The following table gives calculated values of formation energy and mean nearest-neighbour distance for 10 crystals that contain nitrogen. All calculations used PBE and were run in VASP 6.6.1.

```
crystal    structure  formation energy (eV/atom)  mean nearest-neighbour distance (Å)
CdGePN          P3m1                        0.11                                2.075
ScV2N2Cl       P-6m2                       −1.06                                2.084
In2B2SbN3       Amm2                        0.24                                1.752
ZrTiN2          P2/m                       −1.70                                2.192
ZrTaNb2N4       P4mm                       −1.16                                2.221
ZrHfN2         P-3m1                       −1.72                                2.278
Ti5C2N3       I4/mmm                       −1.43                                2.131
CeN        rock salt                       −1.50                                2.525
Ta6CN2         P-31m                       −0.82                                2.169
Zr3Si3N8          C2                       −1.14                                1.810
```

The largest mean nearest-neighbour distance in the table belongs to CeN, with 2.525 Å. The smallest belongs to In2B2SbN3, with 1.752 Å. The formation energy and the mean nearest-neighbour distance tend to run in opposite directions: where the formation energy is higher, the mean nearest-neighbour distance is usually smaller. Compare Ta6CN2 and Zr3Si3N8: the formation energy is −0.82 eV/atom for Ta6CN2 and −1.14 eV/atom for Zr3Si3N8, so Ta6CN2 has the higher formation energy. Its mean nearest-neighbour distance, however, is larger: 2.169 Å against 1.810 Å.